Crystals that contain nickel: calculated degree of spin polarisation near the Fermi level, density of states near the Fermi level and formation energy

For 7 crystals that contain nickel, the degree of spin polarisation near the Fermi level, density of states near the Fermi level and formation energy given below were computed with GPAW at the r2SCAN level. The mean atomic mass is not a computed quantity but follows directly from the chemical formula.

```
crystal      structure  mean atomic mass (u)  degree of spin polarisation (%)  DOS within 0.2 eV of the Fermi level (states/eV per atom)  formation energy (eV/atom)
NiAg9            P-6m2                 103.0                               27                                                        0.4                        0.09
FeNi         CsCl type                  57.3                               79                                                        1.3                        0.03
Co7Ni             Pmm2                  58.9                               69                                                        0.8                       -0.02
FeNiPt2           P3m1                 126.2                               59                                                        0.9                       -0.08
Fe3Co2Ni         P-3m1                  57.3                               76                                                        1.1                       -0.13
CoNi2Pt3Si3      I-4m2                  94.0                               18                                                        0.7                       -0.13
Fe3Ni3Pt2        P-4m2                  91.7                               63                                                        0.7                       -0.21
```

- The mean atomic mass generally runs counter to the degree of spin polarisation near the Fermi level, being lower in crystals whose degree of spin polarisation near the Fermi level is higher.
- This tendency is not without exceptions. Although FeNiPt2 has the higher degree of spin polarisation near the Fermi level (59 % against 18 % for CoNi2Pt3Si3), its mean atomic mass of 126.2 u is higher than that of CoNi2Pt3Si3, 94.0 u.
- Crystals that contain iron, 4 in number, show a mean degree of spin polarisation near the Fermi level of 69 %, whereas the others show a mean of 38 %.